For 10 crystals that contain aluminium we calculated the Young's modulus and Grüneisen parameter with PET-OMAD-S, using UPET. The results are collected in the table below.

\begin{tabular}{lrrr}
\hline
crystal & structure & Young's modulus (GPa) & Grüneisen parameter at 300 K \\
\hline
Al2SbP & P3m1 & 78.54 & 0.49 \\
GaAl3As4 & R3m & 92.19 & 0.58 \\
Al3InP4 & Pm & 97.08 & 0.56 \\
LiAl2Pd & Heusler & 118.76 & 1.75 \\
Al3As2N & Cmc2\_1 & 123.67 & 0.66 \\
Al4Ni3Rh & Im-3m & 132.06 & 2.08 \\
Al4C3 & R-3m & 260.06 & 1.13 \\
Al2RhIr & P4/mmm & 275.07 & 1.98 \\
Al3RhRu2 & P-3m1 & 276.61 & 1.82 \\
ScAlGaN3 & P3m1 & 350.40 & 1.88 \\
\hline
\end{tabular}

The Young's modulus spans a range from 78.54 GPa for Al2SbP up to 350.40 GPa for ScAlGaN3. Sorting by Grüneisen parameter and by Young's modulus gives broadly similar orders, since crystals with a larger Grüneisen parameter tend to have a higher Young's modulus. A counterexample: Al4Ni3Rh (Grüneisen parameter 2.08, Young's modulus 132.06 GPa) and Al3RhRu2 (Grüneisen parameter 1.82, Young's modulus 276.61 GPa). The Grüneisen parameter of Al4Ni3Rh is larger, yet its Young's modulus is lower.